A table of longitudinal speed of sound, elastic constant C13 and formation energy for crystals of space group P-3m1 that contain oxygen

To get a feel for how such data can be read, we start from a table of 13 crystals of space group P-3m1 that contain oxygen. Their longitudinal speed of sound, elastic constant C13 and formation energy were calculated with PBEsol in VASP 6.6.1.

| crystal | longitudinal speed of sound (km/s) | C13 (GPa) | formation energy (eV/atom) |
|---|---|---|---|
| CsMo2BiO8 | 2.933 | 12.48 | -1.98 |
| La2SeO2 | 5.129 | 68.21 | -3.17 |
| GaAg2BiO4 | 4.245 | 92.13 | -0.90 |
| Bi2O3 | 4.129 | 98.23 | -1.23 |
| YBiO3 | 4.887 | 102.23 | -2.42 |
| Sr3ZrTi2O9 | 7.758 | 112.61 | -3.31 |
| Sr3HfTi2O9 | 7.332 | 113.75 | -3.34 |
| Al2GaInO6 | 7.821 | 127.33 | -2.42 |
| Sc2O3 | 7.493 | 129.40 | -3.55 |
| ScAl2GaO6 | 8.882 | 131.32 | -2.93 |
| LaYAl2O6 | 7.122 | 146.19 | -3.25 |
| YScAl2O6 | 8.650 | 151.61 | -3.35 |
| YbYAl2O6 | 7.229 | 153.54 | -3.40 |

Reading down the column, we find that the formation energy is highest for GaAg2BiO4, at -0.90 eV/atom, and lowest for Sc2O3, at -3.55 eV/atom. In most cases, the crystal with the higher formation energy of a pair is also the one whose elastic constant C13 is lower, so one property tends to fall as the other rises. An exception can be found in ScAl2GaO6 and Sr3ZrTi2O9. With -2.93 eV/atom, ScAl2GaO6 has a higher formation energy than Sr3ZrTi2O9 with -3.31 eV/atom, yet its elastic constant C13 (131.32 GPa) is higher than the elastic constant C13 of Sr3ZrTi2O9 (112.61 GPa). Likewise, YBiO3 and La2SeO2 do not follow the pattern. With -2.42 eV/atom, YBiO3 has the higher formation energy, compared with -3.17 eV/atom for La2SeO2, and yet the elastic constant C13 of YBiO3, which is 102.23 GPa, is higher than that of La2SeO2, which is 68.21 GPa.